Product of resistivity and mean free path and Drude plasma energy across crystals that contain zirconium

Table entries give the product of resistivity and mean free path and Drude plasma energy for 17 crystals that contain zirconium. These values come from r2SCAN calculations carried out in the unnamed plane-wave code. The mean atomic mass requires no calculation of the crystal. It is fixed by the composition.

| crystal | mean atomic mass (u) | resistivity × mean free path (×10⁻¹⁶ Ω m²) | Drude plasma energy (eV) |
|---|---|---|---|
| ZrMo2 (cubic Laves) | 94.4 | 12.056 | 5.09 |
| ZrMo (CsCl type) | 93.6 | 3.953 | 8.54 |
| ZrTa2C3 (P-3m1) | 81.5 | 10.566 | 6.26 |
| Zr2Ni (I4/mcm) | 80.4 | 14.464 | 3.07 |
| ZrRuSi (half-Heusler) | 73.5 | 7.922 | 4.70 |
| ZrTi (WC type) | 69.5 | 14.045 | 3.73 |
| Zr2TaC3 (P-3m1) | 66.6 | 13.547 | 5.20 |
| ZrHfTi2N2 (Amm2) | 65.6 | 14.828 | 3.69 |
| ZrHfAl4 (F-43m) | 62.9 | 70.264 | 1.58 |
| ZrTiSi2Ge2 (F222) | 56.8 | 13.179 | 5.27 |
| ZrCu2Si2 (I4/mmm) | 54.9 | 29.220 | 2.95 |
| Zr2NbCN2 (P-3m1) | 52.6 | 10.482 | 5.97 |
| ZrTiN (Pmn2_1) | 51.0 | 14.751 | 3.67 |
| ZrNiSi4 (R-3m) | 43.7 | 25.881 | 3.29 |
| ZrF2 (I4/mmm) | 43.1 | 12.663 | 3.47 |
| ZrVC2 (R-3m) | 41.5 | 11.281 | 4.56 |
| ZrAlC2 (R-3m) | 35.6 | 7.925 | 5.65 |

The product of resistivity and mean free path ranges from 3.953 ×10⁻¹⁶ Ω m² for ZrMo to 70.264 ×10⁻¹⁶ Ω m² for ZrHfAl4. Where the Drude plasma energy is higher, the product of resistivity and mean free path is mostly smaller.

ZrTa2C3 and ZrRuSi run against this tendency. ZrTa2C3 has the higher Drude plasma energy (6.26 eV against 4.70 eV), yet its product of resistivity and mean free path is larger (10.566 ×10⁻¹⁶ Ω m² against 7.922 ×10⁻¹⁶ Ω m²). ZrTi and ZrF2 form a second exception. ZrTi has the higher Drude plasma energy of the two, at 3.73 eV against 3.47 eV. Its product of resistivity and mean free path, however, is larger than that of ZrF2, at 14.045 ×10⁻¹⁶ Ω m² against 12.663 ×10⁻¹⁶ Ω m².